Calculated with PET-OMat-S in UPET 0.3.1, the surface energy and mean nearest-neighbour distance of 8 films that contain titanium are set out below.

```
crystal,crystal structure,film,surface energy (J/m²),mean nearest-neighbour distance (Å)
TiTaC2(10-10),R-3m,3.6 Å,2.8,2.0734
TiCrC2(11-20),R-3m,5.9 Å,2.5,1.9515
Ti2NiPtSi2(100),Pmn2_1,7.4 Å,2.2,2.4054
ZrTiN2(100),Pmmn,4.6 Å,2.1,2.0016
TiTaSi2(100),Cmmm,5.4 Å,1.9,2.5876
TiSiGe(100),Fdd2,7.3 Å,1.7,2.5373
TiSi(010),Cmmm,12.3 Å,1.0,2.6394
TiCrS2(10-10),P-3m1,8.8 Å,0.6,2.4090
```

Where the mean nearest-neighbour distance is larger, the surface energy is generally lower. Compare TiTaSi2(100) with TiCrS2(10-10): the mean nearest-neighbour distance is 2.5876 Å for TiTaSi2(100) and 2.4090 Å for TiCrS2(10-10), so larger for TiTaSi2(100), whereas the surface energy of TiTaSi2(100), 1.9 J/m², is higher than that of TiCrS2(10-10), 0.6 J/m².